Boron-doped crystals that contain nitrogen and their change in volume per atom, distance to the site's neighbours and substitution energy

The table that follows gathers 13 boron-doped crystals that contain nitrogen together with their change in volume per atom, distance to the site's neighbours and substitution energy. The values are not measured but calculated, with PBEsol as implemented in Quantum ESPRESSO.

\begin{tabular}{lrrrrr}
\hline
crystal & crystal structure & defect & change in volume (\%) & mean distance to neighbours (Å) & substitution energy (eV) \\
\hline
Hf2Mo2CN & Cmmm & B-doped, cell of 24 atoms & 1.38 & 2.2211 & 2.572 \\
Si2SnN4 & P2\_1/m & B-doped, cell of 28 atoms & -2.37 & 1.6224 & 3.013 \\
ZrNbCN & P4/mmm & B-doped, +3.6\% biaxial strain in the (001) plane, cell of 32 atoms & 0.20 & 2.3114 & -0.052 \\
Zr2HfCN2 & P-3m1 & B-doped, cell of 24 atoms & 0.99 & 2.3112 & 0.951 \\
TiN & I4/mmm & B-doped, −1\% biaxial strain in the (001) plane, cell of 32 atoms & 0.46 & 2.1062 & 2.891 \\
Ga3AlN4 & P-43m & B-doped, cell of 32 atoms & -3.29 & 1.6428 & 1.766 \\
CaGeN2 & I-42d & B-doped, cell of 32 atoms & -2.55 & 1.6122 & 1.007 \\
W2MoN3 & P-6m2 & B-doped, cell of 24 atoms & 0.59 & 2.1910 & -1.037 \\
Ti3CrN4 & P4/mmm & B-doped, cell of 32 atoms & 1.11 & 2.1272 & 2.895 \\
ZrN & NiAs type & B-doped, +0.8\% biaxial strain in the (0001) plane, cell of 36 atoms & 0.35 & 2.3173 & 3.268 \\
CaN2 & I4/mmm & B-doped, cell of 24 atoms & 2.21 & 1.3059 & 0.293 \\
Zr4HfC2N3 & R3m & B-doped, cell of 30 atoms & 0.78 & 2.3393 & 1.083 \\
Hf4CN3 & R-3m & B-doped, cell of 32 atoms & 1.21 & 2.2878 & 2.569 \\
\hline
\end{tabular}

I can see no clear relation between change in volume per atom and substitution energy in this table. No crystal in the table exceeds B-doped ZrN in substitution energy (3.268 eV), and none falls below B-doped W2MoN3 (-1.037 eV). For the defect energies, I take the pure elements as the source and sink of atoms and consider only neutral defects.